This table covers 10 films with (10-10) faces that contain sulfur. It shows band gap and electron affinity. These were computed with r2SCAN, using GPAW.

```
crystal         crystal structure    film  band gap (eV)  electron affinity (eV)
BeS(10-10)               wurtzite  14.8 Å            4.0                   2.623
MgS(10-10)               wurtzite  10.5 Å            3.8                   2.733
CdS(10-10)               wurtzite   3.6 Å            2.4                   3.596
ZnPbSeS(10-10)             P6_3mc   6.8 Å            2.3                   3.305
Cd2SeS(10-10)              P6_3mc   3.7 Å            2.0                   3.771
CdPbSeS(10-10)             P6_3mc   3.6 Å            1.7                   3.593
Zr2HfS6(10-10)              P-3m1   8.1 Å            1.6                   5.193
ZnS(10-10)                 P6_3mc  10.9 Å            1.4                   3.896
Mg3Se2S(10-10)              P-3m1  13.1 Å            1.3                   3.373
HgS(10-10)               wurtzite  10.8 Å            0.8                   5.007
```

Compare band gap and electron affinity. In most cases, the crystal with the larger band gap has the smaller electron affinity. Cd2SeS(10-10) and Mg3Se2S(10-10) are one exception. The band gap of Cd2SeS(10-10) is larger (2.0 eV against 1.3 eV). But its electron affinity is larger (3.771 eV against 3.373 eV). Zr2HfS6(10-10) has the largest electron affinity, at 5.193 eV. BeS(10-10) has the smallest, at 2.623 eV.